The rows hold 10 crystals that contain nickel. Their volume per atom and density are calculated values, obtained with PBEsol in GPAW. Mean atomic masses follow from the formulas. They are not results of the calculations.

```
crystal      structure  volume per atom (Å³)  density (g/cm³)  mean atomic mass (u)
Co3NiSi8        I4/mmm                 12.65             5.03                 38.35
AlNi           WC type                 12.21             5.82                 42.84
CoNiIrSi6         P3m1                 13.64             6.47                 53.15
CrNi2B3           Amm2                  8.01             6.97                 33.64
SrTaNiAs2        I-4m2                 20.12             7.88                 95.42
In2Ni        CdI2 type                 18.73             8.52                 96.11
Zn2GaNi3        P4/mmm                 11.66             8.94                 62.76
AlNiAgRu         F-43m                 13.59             9.00                 73.65
CoNi2Cu3Sn2         Pm                 12.97             9.67                 75.55
Hf4NiP          P4/mcc                 17.44            12.75                133.94
```

Where the density is higher, the mean atomic mass is mostly higher too. One exception is CrNi2B3. Its density is higher than that of AlNi, 6.97 g/cm³ against 5.82 g/cm³. Yet its mean atomic mass is lower, 33.64 u against 42.84 u. Volume per atom decides this case. It is 12.21 Å³ for AlNi and 8.01 Å³ for CrNi2B3. Density is mean atomic mass over that volume, so AlNi is less dense despite its heavier atoms. Compare also Zn2GaNi3 and SrTaNiAs2. Zn2GaNi3 has the higher density: 8.94 g/cm³, while SrTaNiAs2 has 7.88 g/cm³. Its mean atomic mass is nevertheless lower: 62.76 u, while SrTaNiAs2 has 95.42 u. Why is SrTaNiAs2 the less dense one? Its atoms occupy more volume, 20.12 Å³ against 11.66 Å³ for Zn2GaNi3. That outweighs their greater mass, since density is mass over volume. Hf4NiP has the highest density in the table, 12.75 g/cm³. Co3NiSi8 has the lowest density, 5.03 g/cm³.